# Calculated elastic constant C44, longitudinal speed of sound and Young's modulus for crystals of three elements

This table covers 11 crystals of three elements. The columns give elastic constant C44, longitudinal speed of sound and Young's modulus, calculated with r2SCAN using the unnamed code.

| crystal | structure | C44 (GPa) | longitudinal speed of sound (km/s) | Young's modulus (GPa) |
|---|---|---|---|---|
| Ti3NbN4 | P4/mmm | 152.0 | 9.420 | 458.30 |
| TaAlIr2 | P4/mmm | 162.1 | 5.268 | 369.23 |
| Hf2CO | P-3m1 | 87.4 | 5.449 | 320.10 |
| TiInN2 | P4/mmm | 112.0 | 7.285 | 292.44 |
| TaAlO4 | I4_1/amd | 88.7 | 7.524 | 273.15 |
| TiMoGe2 | P4mm | 68.8 | 6.005 | 224.20 |
| PaInRu2 | Heusler | 34.7 | 4.340 | 104.45 |
| GeSn4Te5 | R-3m | 50.0 | 3.753 | 79.29 |
| MgZnSe2 | P3m1 | 17.7 | 4.496 | 57.15 |
| InAg2Au | P-3m1 | 27.6 | 3.066 | 41.36 |
| Mg3Te2Se | P3m1 | 12.5 | 4.074 | 39.33 |

- For the elastic constant C44, Mg3Te2Se marks the low end of the table and TaAlIr2 the high end.
- As a tendency, a higher elastic constant C44 goes with a higher Young's modulus.
- The tendency does not hold for TaAlIr2 and Ti3NbN4. TaAlIr2 has a higher elastic constant C44 (162.1 GPa vs. 152.0 GPa). Its Young's modulus is nonetheless lower (369.23 GPa vs. 458.30 GPa).
- The mean elastic constant C44 is 110.9 GPa among the 3 crystals that contain titanium. It is 60.1 GPa among the others.